## Mean nearest-neighbour distance, formation energy and density: results for crystals of three elements

For 12 crystals of three elements, mean nearest-neighbour distance, formation energy and density were calculated with rev-vdW-DF2 using VASP. The results are listed below. Unlike the other columns, mean atomic mass follows from the formula alone.

| crystal | structure | mean nearest-neighbour distance (Å) | mean atomic mass (u) | formation energy (eV/atom) | density (g/cm³) |
|---|---|---|---|---|---|
| Re2Te3S | P-3m1 | 2.61 | 131.2 | 0.1008 | 9.6 |
| In4IN | P3m1 | 2.85 | 100.0 | 0.0452 | 6.7 |
| Cu2SeS | P3m1 | 2.29 | 59.5 | -0.2143 | 5.4 |
| TaMo3Te8 | Imm2 | 2.74 | 124.1 | -0.2653 | 8.1 |
| Ge4Se3S | P-1 | 2.53 | 69.9 | -0.2819 | 5.1 |
| B2PN | Pm | 1.56 | 16.7 | -0.2824 | 2.2 |
| ZrSnTe4 | P2/m | 2.92 | 120.1 | -0.4625 | 6.3 |
| SiGe3S8 | I-42m | 2.22 | 41.9 | -0.4753 | 3.2 |
| TiTeSe2 | Pm | 2.60 | 83.4 | -0.7405 | 6.0 |
| TiPbSe3 | R3m | 2.67 | 98.4 | -0.7743 | 6.6 |
| TiNbSe4 | P-6m2 | 2.59 | 76.1 | -0.9581 | 5.9 |
| TiNbS4 | P-6m2 | 2.46 | 44.8 | -1.2671 | 3.9 |

The table shows a tendency for mean nearest-neighbour distance to be larger where mean atomic mass is higher. An exception: Re2Te3S has a mean atomic mass of 131.2 u against 100.0 u for In4IN, so the higher value, but a mean nearest-neighbour distance of 2.61 Å against 2.85 Å, which is smaller. ZrSnTe4 has the largest mean nearest-neighbour distance, 2.92 Å, and B2PN the smallest, 1.56 Å.